Point defects in crystals that contain tantalum: change in volume per atom, substitution energy and density of states near the Fermi level

For 9 point defects in crystals that contain tantalum, the change in volume per atom, substitution energy and density of states near the Fermi level were computed at the r2SCAN level with the unnamed plane-wave code. The results are collected in the table.

| crystal | crystal structure | defect | change in volume (%) | substitution energy (eV) | DOS within 0.4 eV of the Fermi level (states/eV per atom) |
|---|---|---|---|---|---|
| TaNb3AsP3 | Cm | O-doped, cell of 24 atoms | -2.30 | -0.260 | 0.236 |
| TiTaC2 | R-3m | W-doped, cell of 32 atoms | -0.51 | 1.758 | 0.284 |
| TaAgS3 | Cmcm | Nb-doped, cell of 30 atoms | 0.04 | 0.009 | 0.045 |
| TaVC2 | R-3m | Ti-doped, cell of 28 atoms | -0.79 | -0.972 | 0.404 |
| TaN | WC type | Ti-doped, cell of 36 atoms | -0.47 | -0.571 | 0.221 |
| TaAl3 | I4/mmm | Pb-doped, cell of 36 atoms | 1.99 | 2.796 | 0.188 |
| TaGe2 | P6_222 | Bi-doped, cell of 27 atoms | 2.79 | 2.175 | 0.303 |
| TaNbMo4P6 | Cm | S-doped, cell of 24 atoms | -0.04 | 0.278 | 0.438 |
| TaWMoP3 | P3m1 | S-doped, cell of 24 atoms | -0.10 | 0.483 | 0.417 |

Among the crystals listed, Bi-doped TaGe2 has the largest change in volume per atom, at 2.79 %, and O-doped TaNb3AsP3 the smallest, at -2.30 %. The substitution energy is mostly higher where the change in volume per atom is larger. Against this trend, the substitution energy of Nb-doped TaAgS3 (0.009 eV) is lower than that of W-doped TiTaC2 (1.758 eV), even though the change in volume per atom of Nb-doped TaAgS3 (0.04 %) is larger than that of W-doped TiTaC2 (-0.51 %). For the 3 crystals that contain phosphorus, the change in volume per atom averages -0.81 %, whereas the remaining crystals average 0.51 %. All defects are neutral. Their energies are given for atoms exchanged with the pure elements.